## Substitution energy, change in volume per atom, distance to the site's neighbours and density of states near the Fermi level for a set of point defects in crystals that contain tungsten

The table below gives calculated values of the substitution energy, change in volume per atom, distance to the site's neighbours and density of states near the Fermi level for 17 point defects in crystals that contain tungsten. All calculations used PBEsol as implemented in the unnamed code.

\begin{tabular}{lrrrrrr}
\hline
crystal & crystal structure & defect & substitution energy (eV) & change in volume (\%) & mean distance to neighbours (Å) & DOS within 0.4 eV of the Fermi level (states/eV per atom) \\
\hline
TaWC & P3m1 & Si-doped, cell of 27 atoms & 3.49 & 3.082 & 2.34 & 0.35 \\
WMoSi4C6 & P3m1 & B-doped, cell of 48 atoms & 1.59 & -1.333 & 1.74 & 0.32 \\
Nb4WMo3 & P4/mmm & Cr-doped, cell of 32 atoms & 0.53 & -0.666 & 2.74 & 0.71 \\
Ta2W2CN3 & P3m1 & O-doped, cell of 32 atoms & 0.47 & 0.669 & 2.25 & 0.27 \\
WB2 & P6\_3/mmc & Mn-doped, cell of 48 atoms & 0.31 & -0.926 & 2.29 & 0.28 \\
W3Si5Ge & Fmm2 & Al-doped, cell of 27 atoms & 0.17 & 0.555 & 2.65 & 0.18 \\
WMo3C4 & Imm2 & Ti-doped, cell of 32 atoms & 0.15 & -0.013 & 2.20 & 0.28 \\
Nb3W & Pmmm & Ta-doped, −0.8\% biaxial strain in the (100) plane, cell of 32 atoms & 0.03 & 0.037 & 2.80 & 0.98 \\
W2C & P-31m & Cr-doped, cell of 27 atoms & 0.01 & -1.064 & 2.01 & 0.58 \\
Ta2WMoC4 & Amm2 & P-doped, cell of 24 atoms & -0.09 & 3.291 & 2.36 & 0.48 \\
NbWMo & P3m1 & Ti-doped, cell of 27 atoms & -0.14 & -0.524 & 2.75 & 0.54 \\
W4MoSi10 & Fmmm & Ti-doped, cell of 45 atoms & -0.33 & 0.146 & 2.60 & 0.18 \\
W2MoN3 & P-6m2 & C-doped, +2\% biaxial strain in the (0001) plane, cell of 24 atoms & -0.39 & -0.097 & 2.19 & 0.51 \\
W2Si3Ge & Cmmm & Nb-doped, cell of 24 atoms & -0.54 & 0.897 & 2.63 & 0.20 \\
TiAl6W & P4/mmm & V-doped, cell of 32 atoms & -0.66 & -0.229 & 2.76 & 0.33 \\
Nb4WCN4 & P3m1 & F-doped, cell of 40 atoms & -0.70 & 0.391 & 2.29 & 0.23 \\
WMoN2 & P-3m1 & Nb-doped, cell of 36 atoms & -1.64 & 0.350 & 2.18 & 0.44 \\
\hline
\end{tabular}

Comparing the substitution energy with the change in volume per atom across the table reveals no clear trend. Averaged over the 3 crystals that contain tantalum, the substitution energy is 1.29 eV. The remaining ones average -0.11 eV. Here, the defects carry no charge, and the energies refer to exchange of atoms with the pure elements.